For 10 point defects in crystals that contain antimony, we calculated the gap between filled and empty levels, maximum shift of a host atom and defect formation energy with PBEsol, using GPAW, and gathered the results in the table.

\begin{tabular}{lrrrrr}
\hline
crystal & crystal structure & defect & gap between filled and empty levels (eV) & max. shift of a host atom (Å) & defect formation energy (eV) \\
\hline
Al2SbP & P-4m2 & P vacancy, cell of 31 atoms & 0.000 & 0.5 & 3.525 \\
BiSb3Te2Se4 & – & Se vacancy (site 2 of 4), sheet, cell of 19 atoms & 0.348 & 0.1 & 1.358 \\
GaBSbAs & R3m & As vacancy, cell of 27 atoms & 0.000 & 0.5 & 2.415 \\
Al2In4SbAs5 & Cm & In-on-Al antisite (next to 4 As), cell of 36 atoms & 0.132 & 0.1 & 0.413 \\
Bi3SbTe6 & – & Te vacancy (site 1 of 6), sheet, cell of 19 atoms & 0.526 & 0.3 & 1.296 \\
Al2SbAs & Cm & As-on-Sb antisite (site 3 of 3), cell of 24 atoms & 0.779 & 0.1 & -0.675 \\
FeSbSe3 & R3 & Cu interstitial, cell of 31 atoms & 0.000 & 0.3 & 0.497 \\
Al3Tl3SbAs2P3 & P31m & As vacancy, cell of 35 atoms & 0.000 & 1.0 & 2.848 \\
Ga5SbAs4 & Cm & Sb-on-As antisite (site 2 of 4), cell of 30 atoms & 0.207 & 0.1 & 0.450 \\
GeSb2Te4 & – & Te vacancy (next to 6 Sb), sheet, cell of 27 atoms & 0.000 & 0.4 & 1.647 \\
\hline
\end{tabular}

A larger gap between filled and empty levels mostly comes with a smaller maximum shift of a host atom. The Te vacancy in Bi3SbTe6 and the In-on-Al antisite in Al2In4SbAs5 go against this trend. The Te vacancy in Bi3SbTe6 has the larger gap between filled and empty levels (0.526 eV against 0.132 eV), yet its maximum shift of a host atom is larger, at 0.3 Å against 0.1 Å.

The defects here are neutral, and their energies refer to atoms exchanged with the pure elements.